## Mean nearest-neighbour distance and minimum optical phonon frequency of crystals that contain oxygen

Here you will find 21 crystals that contain oxygen, each with its mean nearest-neighbour distance and minimum optical phonon frequency as calculated in MACE 0.3.16 at the MACE-MPA-0 level.

```
crystal             mean nearest-neighbour distance (Å)  min. optical phonon at Γ (cm⁻¹)
Sc2ZnGeO6 (P4/mmm)                               1.9895                          -291.85
La2VMnO6 (P4/mmm)                                2.1251                           -86.36
MgOsO3 (R-3)                                     2.0015                           -80.42
NaLaSn2O6 (I-42m)                                2.1628                          -138.45
Mn3CrO8 (C2/m)                                   1.9162                           104.32
LaGaO3 (R-3c)                                    2.0838                            24.38
Zr2HfSiO8 (Amm2)                                 1.9320                           -60.74
SrTiAl2O6 (Imm2)                                 1.9219                          -222.01
LaLuAl2O6 (R32)                                  1.9908                          -109.50
Sr2ZrRuO6 (I4/m)                                 2.1466                           -44.51
Cd4Bi2O (I4/mmm)                                 2.5638                            30.16
Ba4Zr5SnO15 (Cmmm)                               2.2910                          -156.30
Ti2AlBiO6 (P4/mmm)                               2.1279                          -202.78
Sr2SnPbO6 (I4/m)                                 2.2002                          -106.76
ScCd2SbO6 (Fm-3m)                                2.1530                          -270.89
TiRuPb4O8 (Cmmm)                                 2.1356                           -78.58
Au6SbAsO8 (P23)                                  2.0431                          -131.77
ScTiBi2O6 (I4/m)                                 2.0997                          -102.31
Li2O (Pn-3m)                                     1.8363                           -46.69
FeBO3 (R-3c)                                     1.5206                           189.41
TaMoO4 (P2_1/c)                                  2.0256                           -53.51
```

Of all the crystals listed, FeBO3 comes out with the highest minimum optical phonon frequency (189.41 cm⁻¹), while Sc2ZnGeO6 has the lowest (-291.85 cm⁻¹). Knowing the minimum optical phonon frequency of a crystal in this table tells you little about its mean nearest-neighbour distance. Averaged over the 3 crystals that contain scandium, the minimum optical phonon frequency is -221.68 cm⁻¹. For the rest it is -65.01 cm⁻¹. In this table, a negative frequency stands for an imaginary one. An imaginary frequency means the structure is not stable in this form.